Computed substitution energy and gap between filled and empty levels: hafnium-doped crystals that contain oxygen

The table lists the substitution energy and gap between filled and empty levels of 10 hafnium-doped crystals that contain oxygen, as calculated with PBE in CP2K 2026.2.

\begin{tabular}{lrrrr}
\hline
crystal & crystal structure & defect & substitution energy (eV) & gap between filled and empty levels (eV) \\
\hline
SrZrO3 & Imma & Hf-doped, cell of 30 atoms & -0.7 & 3.6 \\
BaTiO3 & R3m & Hf-doped, cell of 35 atoms & -1.5 & 2.5 \\
TiO2 & P4\_2/mnm & Hf-doped, cell of 24 atoms & -1.6 & 2.0 \\
SrSnO3 & cubic perovskite & Hf-doped, cell of 40 atoms & -7.1 & 1.6 \\
TiGe2SnO6 & R3m & Hf-doped, cell of 40 atoms & -1.8 & 1.5 \\
LiTaO3 & R3c & Hf-doped, cell of 40 atoms & 1.2 & 0.0 \\
LaLuTa2O8 & C2 & Hf-doped, cell of 24 atoms & 1.0 & 0.0 \\
LiNbO3 & R3c & Hf-doped, cell of 40 atoms & 0.0 & 0.0 \\
K2TaNbO6 & Pmm2 & Hf-doped, cell of 40 atoms & 0.4 & 0.0 \\
TaNbB2O8 & I-4m2 & Hf-doped, cell of 48 atoms & 0.3 & 0.0 \\
\hline
\end{tabular}

In general, the gap between filled and empty levels is smaller where the substitution energy is higher. An exception is found for Hf-doped SrZrO3 and Hf-doped SrSnO3: the substitution energy of Hf-doped SrZrO3 is higher (-0.7 eV against -7.1 eV), yet its gap between filled and empty levels is larger (3.6 eV against 1.6 eV). The 4 crystals that contain tantalum have a mean substitution energy of 0.7 eV, the others one of -2.1 eV. The defects are neutral, and their energies refer to atoms exchanged with the pure elements.